**Crystals that contain zirconium: calculated shear modulus and elastic constant C44**

In what follows, 10 crystals that contain zirconium are compared by their shear modulus and elastic constant C44, all calculated with PET-MAD-S 1.6 in UPET 0.3.1.

```
crystal	structure	shear modulus (GPa)	C44 (GPa)
ZrTaN2	P-6	145.1	162.7
Zr3HfNb4N8	P-6m2	176.4	160.6
Zr2TiNbN4	P-6m2	177.8	151.5
Zr2Hf2AsC3	R-3m	130.8	144.8
Zr2TaC2N	I4/mmm	150.0	122.8
ZrHf2N4	spinel	100.0	120.0
Ba2ZrHfO6	P4/mmm	103.0	90.8
Sr2ZrHfO6	P4/mmm	99.3	79.5
Zr4HgGeC2	P-6m2	65.5	53.2
ZrGe	rock salt	33.4	9.5
```

At the top of the range in shear modulus stands Zr2TiNbN4 with 177.8 GPa, while ZrGe, with 33.4 GPa, sits at the bottom. In general, a higher shear modulus goes together with a higher elastic constant C44, though not in every case. One exception is Zr2TiNbN4: its shear modulus is higher than that of ZrTaN2 (177.8 GPa against 145.1 GPa), yet its elastic constant C44, 151.5 GPa, is lower than that of ZrTaN2, 162.7 GPa. On average, the shear modulus is 149.9 GPa for the 5 crystals that contain nitrogen, against 86.4 GPa for the rest.